Crystals that contain calcium and their refractive index, birefringence and minimum direct gap

Here are 6 crystals that contain calcium. The columns show refractive index, birefringence and minimum direct gap. These are calculated values. The method is LDA, and the program is Quantum ESPRESSO. The structures came from an earlier relaxation. That relaxation used PBEsol. The atomic mass values are not results of the calculations. They follow from the composition in the formula.

| crystal | structure | long-wavelength refractive index | birefringence, extraordinary less ordinary index | minimum direct gap (eV) | mean atomic mass (u) |
|---|---|---|---|---|---|
| CaO2 | I4/mmm | 1.9 | 0.046 | 2.93 | 24.0 |
| Ca3SeS2 | P-6m2 | 2.4 | 0.066 | 2.39 | 43.9 |
| Ca3AsCl3 | Pm-3m | 2.2 | 0.000 | 1.56 | 43.1 |
| CaClF | P4/nmm | 1.8 | -0.032 | 5.37 | 31.5 |
| CaS | rock salt | 2.3 | 0.000 | 2.92 | 36.1 |
| CaBe2N2 | P-3m1 | 2.4 | 0.147 | 2.81 | 17.2 |

A higher refractive index mostly goes with a higher birefringence. The link is not strict. CaS and CaO2 break this trend. CaS has the higher refractive index of the two, 2.3 against 1.9. Yet its birefringence is lower: 0.000 against 0.046.